# Calculated lattice parameter a, Poisson's ratio and elastic constant C44 of crystals of space group Fm-3m

This table collects the lattice parameter a, Poisson's ratio and elastic constant C44 of 17 crystals of space group Fm-3m. The values come from MACE-MPA-0+D3(BJ) calculations carried out in MACE.

\begin{tabular}{lrrr}
\hline
crystal & a (Å) & Poisson's ratio & C44 (GPa) \\
\hline
Sr2ZrPdO6 & 8.099 & 0.2985 & 51 \\
Cs2PtI6 & 11.447 & 0.2835 & 8 \\
Rb2MnF6 & 8.624 & 0.2613 & 12 \\
Ba2YbSbO6 & 8.493 & 0.2670 & 44 \\
Cs2TeI6 & 11.771 & 0.2982 & 8 \\
BaSrZr2O6 & 8.408 & 0.2619 & 75 \\
Cs2SnI6 & 11.682 & 0.3231 & 7 \\
RbLiTa2O6 & 7.995 & 0.2475 & 91 \\
BaSrTi2O6 & 7.928 & 0.2405 & 122 \\
Ba2BiSbO6 & 8.638 & 0.3041 & 43 \\
BaSrHf2O6 & 8.303 & 0.2467 & 90 \\
Na2TaNbO6 & 7.952 & 0.2724 & 71 \\
SrTi2PbO6 & 7.870 & 0.2625 & 105 \\
Sr2SnPbO6 & 8.354 & 0.2851 & 53 \\
Sr2ScNbO6 & 8.142 & 0.2524 & 78 \\
LiLaSn2O6 & 8.070 & 0.2765 & 70 \\
Sr2TiPbO6 & 8.166 & 0.2835 & 61 \\
\hline
\end{tabular}

Of all entries, BaSrTi2O6 has the highest elastic constant C44, at 122 GPa. Cs2SnI6 has the lowest, at 7 GPa. A larger lattice parameter a generally goes with a lower elastic constant C44. BaSrZr2O6 and Sr2ZrPdO6 depart from this. BaSrZr2O6 has the larger lattice parameter a (8.408 Å against 8.099 Å), yet its elastic constant C44 is higher (75 GPa against 51 GPa). For the 13 entries that contain oxygen, the mean elastic constant C44 comes to 73 GPa. For the rest it is 9 GPa.